A look at density, formation energy and mean nearest-neighbour distance in crystals of space group P6_3/mmc

For 14 crystals of space group P6_3/mmc, we calculated the density, formation energy and mean nearest-neighbour distance with r2SCAN+rVV10, using VASP 6.6.1, and gathered the results in the table. One property here is not a result of the calculations at all: the mean atomic mass follows from the formula alone.

| crystal | density (g/cm³) | formation energy (eV/atom) | mean nearest-neighbour distance (Å) | mean atomic mass (u) |
|---|---|---|---|---|
| GeC | 4.333 | 0.8045 | 1.856 | 42.3 |
| InTe | 5.579 | −0.4381 | 2.816 | 121.2 |
| NaB | 1.888 | 0.0407 | 2.136 | 16.9 |
| AgB | 7.734 | 0.4493 | 2.036 | 59.3 |
| BAs | 3.863 | 0.3117 | 1.944 | 42.9 |
| LiAuSn | 9.362 | −0.4438 | 2.807 | 107.5 |
| WS2 | 7.598 | −0.9708 | 2.405 | 82.7 |
| Ir3W | 21.931 | −0.3600 | 2.710 | 190.1 |
| Nb2Al3Ir | 8.228 | −0.7127 | 2.616 | 76.5 |
| Ti3Al | 4.304 | −0.3071 | 2.813 | 42.6 |
| CdAuSn | 10.944 | 0.0024 | 2.878 | 142.7 |
| HfSe2 | 7.364 | −1.3527 | 2.686 | 112.1 |
| Nb2Al3Pt | 8.212 | −0.7775 | 2.626 | 77.0 |
| LiB | 1.363 | −0.2162 | 1.934 | 8.9 |

Here density and mean atomic mass go hand in hand. Where the density is higher, the mean atomic mass is usually higher too. Compare Nb2Al3Ir with InTe. Nb2Al3Ir has a higher density, 8.228 g/cm³ against 5.579 g/cm³, and still its mean atomic mass, at 76.5 u, is lower than that of InTe, at 121.2 u. InTe is the less dense of the two even though its atoms are heavier. The reason is that they take up more room: 36.080 Å³ per atom against 15.437 Å³ for Nb2Al3Ir. Density is mean atomic mass divided by volume per atom, so the extra volume more than cancels the extra mass. Likewise, Nb2Al3Pt has a higher density than HfSe2 (8.212 g/cm³ and 7.364 g/cm³ respectively), yet its mean atomic mass is lower: 77.0 u, compared with 112.1 u for HfSe2. Despite its heavier atoms, HfSe2 falls behind Nb2Al3Pt in density. Each of its atoms occupies 25.288 Å³, against 15.565 Å³ in Nb2Al3Pt, and since density is mean atomic mass divided by volume per atom, this is the whole story. The 4 crystals that contain boron have a mean density of 3.712 g/cm³, compared with 8.786 g/cm³ for the rest. No crystal in the table exceeds the density of Ir3W, at 21.931 g/cm³, and none falls below that of LiB, at 1.363 g/cm³.